### Crystals of space group Pnma and their calculated volume per atom, band gap and density of states near the Fermi level

Calculated values of the volume per atom, band gap and density of states near the Fermi level for 6 crystals of space group Pnma are summarized below. The calculations used PBEsol as implemented in ABINIT. Unlike the other columns, the mean atomic mass is fixed by the formula and was not calculated. The band gaps obtained with PBEsol are, as a rule, smaller than measured band gaps.

```
crystal  volume per atom (Å³)  band gap (eV)  mean atomic mass (u)  DOS within 0.2 eV of the Fermi level (states/eV per atom)
PdB                      10.2            0.0                  58.6                                                       0.38
NiB                       7.9            0.0                  34.8                                                       0.41
ZrNi                     16.2            0.0                  75.0                                                       0.74
NiGe                     13.2            0.0                  65.7                                                       0.27
YNi                      19.4            0.0                  73.8                                                       0.74
ZrSi                     17.3            0.0                  59.7                                                       0.26
```

A higher mean atomic mass is mostly accompanied by a larger volume per atom in this set, though not in every case. Compared with YNi, ZrNi has a higher mean atomic mass (75.0 u versus 73.8 u) but a volume per atom that is smaller (16.2 Å³ versus 19.4 Å³), contrary to the general tendency. For PdB and ZrSi, the mean atomic mass is nearly the same, 58.6 u and 59.7 u, whereas the volume per atom differs clearly, 10.2 Å³ compared with 17.3 Å³.